# Crystals that contain palladium compared by density and mean nearest-neighbour distance

We calculated the density and mean nearest-neighbour distance of 12 crystals that contain palladium. The method was rSCAN, and the runs were done in VASP. The mean atomic mass is the exception among the columns. It follows from the formula alone.

| crystal | mean atomic mass (u) | density (g/cm³) | mean nearest-neighbour distance (Å) |
|---|---|---|---|
| Pd3Sn (Cu3Au type) | 109 | 11.3 | 2.832 |
| Ag3Pd3Sn2 (Pmm2) | 110 | 10.6 | 2.824 |
| AuPdSn2 (P-31m) | 135 | 10.5 | 2.784 |
| Mg2PdPt (Heusler) | 88 | 9.4 | 2.721 |
| PdPtTe4 (P-3m1) | 135 | 8.8 | 2.713 |
| CoPd3 (Cu3Au type) | 95 | 11.2 | 2.710 |
| AuPd2 (fluorite) | 137 | 11.9 | 2.650 |
| Co3Pd (Cu3Au type) | 71 | 9.8 | 2.566 |
| PdPtGe2 (Pmc2_1) | 112 | 11.4 | 2.488 |
| PdIrGe2 (Pmc2_1) | 111 | 11.6 | 2.472 |
| Pd3Ir3Si2Ge (P-6) | 114 | 13.1 | 2.444 |
| Ag2PdO2 (Immm) | 71 | 8.7 | 2.137 |

Now compare the mean nearest-neighbour distance with the density. In this table there is no clear relation between them.